### Films with (11-20) faces: calculated work function and surface energy

The values in this table were calculated, not taken from elsewhere: work function and surface energy for 12 films with (11-20) faces, from LDA runs in Quantum ESPRESSO.

| crystal | crystal structure | film | work function (eV) | surface energy (J/m²) |
|---|---|---|---|---|
| AuPd(11-20) | R-3m | 9.8 Å | 5.434 | 1.86 |
| Ge3C(11-20) | P3m1 | 3.6 Å | 4.621 | 0.55 |
| SrLaGe4(11-20) | P6/mmm | 6.6 Å | 3.844 | 0.72 |
| Al6NiRu(11-20) | P-6m2 | 8.4 Å | 4.612 | 1.41 |
| GePb(11-20) | R-3m | 3.4 Å | 4.411 | 0.59 |
| MnBi(11-20) | NiAs type | 6.2 Å | 4.392 | 1.09 |
| ZnCu3(11-20) | R-3m | 3.8 Å | 4.392 | 1.89 |
| Y2Ni2SiTe(11-20) | R3m | 4.3 Å | 3.232 | 1.38 |
| MnCdTe2(11-20) | P-3m1 | 8.1 Å | 5.059 | 0.37 |
| B3SbAsP(11-20) | P3m1 | 5.1 Å | 5.684 | 1.57 |
| SnPbSb2(11-20) | P-6m2 | 10.3 Å | 4.680 | 0.40 |
| B2SbAs(11-20) | R3m | 5.3 Å | 5.485 | 1.53 |

B3SbAsP(11-20) had the largest work function in the table (5.684 eV), and Y2Ni2SiTe(11-20) had the smallest work function (3.232 eV). The work function did not follow the surface energy in any clear way here. For the 3 crystals that contain antimony, the work function averaged 5.283 eV, compared with 4.444 eV for the remaining ones.